## Estimated Vickers hardness, transverse speed of sound and formation energy for a set of crystals that contain gallium

The estimated Vickers hardness, transverse speed of sound and formation energy shown below were computed for 10 crystals that contain gallium using PET-MAD-S 1.6 in UPET.

| crystal | estimated Vickers hardness (GPa) | transverse speed of sound (km/s) | formation energy (eV/atom) |
|---|---|---|---|
| Al5GaAs3P3 (Cm) | 6.53 | 3.601 | −0.6359 |
| Ga3As2P (Imm2) | 6.47 | 2.951 | −0.4644 |
| Ga7Sb5As2 (R3m) | 4.94 | 2.450 | −0.2721 |
| Ga4InSb3P2 (Imm2) | 5.00 | 2.523 | −0.2762 |
| Ga5AsP3N (Cm) | 8.43 | 3.434 | −0.4121 |
| GaInSbAs (P3m1) | 4.29 | 2.270 | −0.3038 |
| AlGaIn4Sb2As4 (P3m1) | 3.87 | 2.198 | −0.3468 |
| Al2GaIn3Sb3As3 (Cm) | 3.85 | 2.235 | −0.2738 |
| Al3Ga2InP6 (Cm) | 6.70 | 3.612 | −0.5936 |
| GaP (zinc blende) | 7.51 | 3.467 | −0.5210 |

A higher transverse speed of sound generally goes along with a lower formation energy in this set. An example of an exception is provided by Ga7Sb5As2 and AlGaIn4Sb2As4. The transverse speed of sound is higher for Ga7Sb5As2 (2.450 km/s) than for AlGaIn4Sb2As4 (2.198 km/s), but the formation energy is higher for Ga7Sb5As2, at −0.2721 eV/atom against −0.3468 eV/atom. For the 5 entries that contain antimony, the mean formation energy comes to −0.2945 eV/atom. The other entries average −0.5254 eV/atom.